**Calculated shear modulus, density, mean nearest-neighbour distance and bulk modulus of crystals of space group Cm**

Calculations with SevenNet-0 in SevenNet 0.13.0 gave the shear modulus, density, mean nearest-neighbour distance and bulk modulus listed here for 10 crystals of space group Cm.

```
crystal         shear modulus (GPa)  density (g/cm³)  mean nearest-neighbour distance (Å)  bulk modulus (GPa)
Ba3InCdSb4                     8.48            5.658                                 3.16                24.6
In6As5P                       18.05            5.225                                 2.63                43.4
TiCu4GeSe6                    12.70            5.274                                 2.41                55.8
AlGa4P5                       28.26            3.664                                 2.38                73.3
Mg3Zn2CdO6                    37.48            4.379                                 2.01               115.1
Zn2CuO3                       26.81            5.501                                 1.98               128.3
LaY5Al2O12                    55.14            4.997                                 2.01               129.9
ZrHfTi2Si8                    45.62            5.226                                 2.54               130.5
Sc2Al3InCd3O12                36.94            5.201                                 2.00               150.8
TiSiC2                        60.96            3.547                                 1.94               192.1
```

The mean nearest-neighbour distance and the bulk modulus tend to move in opposite directions: a larger mean nearest-neighbour distance usually goes with a lower bulk modulus. The tendency does not hold for ZrHfTi2Si8 and Mg3Zn2CdO6. Although the mean nearest-neighbour distance of ZrHfTi2Si8, 2.54 Å, is larger than that of Mg3Zn2CdO6, 2.01 Å, its bulk modulus of 130.5 GPa is higher than the 115.1 GPa of Mg3Zn2CdO6. The mean nearest-neighbour distance is largest for Ba3InCdSb4 (3.16 Å) and smallest for TiSiC2 (1.94 Å).